Computed maximum gap near the Fermi level and change in volume per atom for a set of point defects in crystals that contain aluminium

Below are 7 point defects in crystals that contain aluminium with their maximum gap near the Fermi level and change in volume per atom. Every value comes from a PBEsol calculation in Quantum ESPRESSO 7.5.

```
crystal    crystal structure                      defect  max. gap near the Fermi level (eV)  change in volume (%)
Sr2TaAlO6              Fm-3m                     8.33% S                                2.67                   8.5
AlP              zinc blende                    6.25% Te                                0.43                   2.3
Ga3AlN4                   Pm  In-doped, cell of 32 atoms                                2.13                   2.0
Sc5AlN6                 P2/m  Cd-doped, cell of 24 atoms                                0.53                   1.4
ScAlIn2N4                 Pm                     12.5% O                                0.66                   1.0
Al3Sb2As                P3m1                    12.5% Ge                                0.44                  -1.9
AlGa2As2P                 Pm  Be-doped, cell of 24 atoms                                1.09                  -2.4
```

The maximum gap near the Fermi level does not follow the change in volume per atom in any clear way within this set.